Computed values of defect formation energy, maximum shift of a host atom and outward shift of the neighbours for point defects in crystals that contain sulfur

This table holds calculated defect formation energy, maximum shift of a host atom and outward shift of the neighbours for 14 point defects in crystals that contain sulfur. I ran the calculations in UPET at the PET-OMat-S+D3(BJ) level.

```
crystal,crystal structure,defect,defect formation energy (eV),max. shift of a host atom (Å),mean outward shift of neighbours (Å)
In4Se3S,P3m1,"Se vacancy (site 2 of 3), cell of 31 atoms",2.303,0.30,-0.294
ZrHf3S8,C2/m,"Zr-on-Hf antisite (site 1 of 2), cell of 24 atoms",0.111,0.02,0.017
Mg3TeSeS,P3m1,"Mg vacancy (next to 1 Se and 3 Te), cell of 53 atoms",2.875,0.38,-0.315
MgCd4Te4S,Cm,"Te vacancy (site 2 of 4), cell of 29 atoms",2.563,0.85,-0.324
MgSc4ZnS8,F-43m,"Zn-on-Sc antisite, cell of 28 atoms",4.799,0.05,-0.029
Ga2SeS,P-3m1,"Ga vacancy (site 4 of 4), cell of 47 atoms",2.588,1.22,-0.646
GaInAg2S4,I-4,"Ag-on-Ga antisite, cell of 32 atoms",2.902,0.18,0.149
WS2,P6_3/mmc,"W vacancy, cell of 23 atoms",3.483,0.06,-0.034
TiSnSe3S,P3m1,"Se-on-S antisite, cell of 24 atoms",0.361,0.05,0.054
W2Mo2SeS7,Pm,"W-on-Mo antisite (next to 6 S), cell of 24 atoms",0.188,0.01,0.003
MoSeS,P3m1,"Se vacancy (site 4 of 4), cell of 35 atoms",2.977,0.06,0.010
Hf4TeSe6S,Pm,"Se vacancy (site 2 of 6), cell of 23 atoms",3.676,0.07,0.036
Zn3Se2S,P3m1,"S vacancy, cell of 23 atoms",3.837,0.77,-0.205
Se5S,C2,"Se vacancy (site 3 of 3), cell of 35 atoms",1.133,0.48,-0.423
```

In most pairs of crystals, the one with the larger maximum shift of a host atom has the smaller outward shift of the neighbours. One deviation concerns the Ag-on-Ga antisite in GaInAg2S4 and the W-on-Mo antisite in W2Mo2SeS7: with 0.18 Å against 0.01 Å, the Ag-on-Ga antisite in GaInAg2S4 has the larger maximum shift of a host atom, yet its outward shift of the neighbours, 0.149 Å, is larger than the 0.003 Å of the W-on-Mo antisite in W2Mo2SeS7. The maximum shift of a host atom of the Ga vacancy in Ga2SeS, 1.22 Å, is the largest in the table, and that of the W-on-Mo antisite in W2Mo2SeS7, 0.01 Å, is the smallest.

The defects are neutral, and their energies are for atoms exchanged with the pure elements.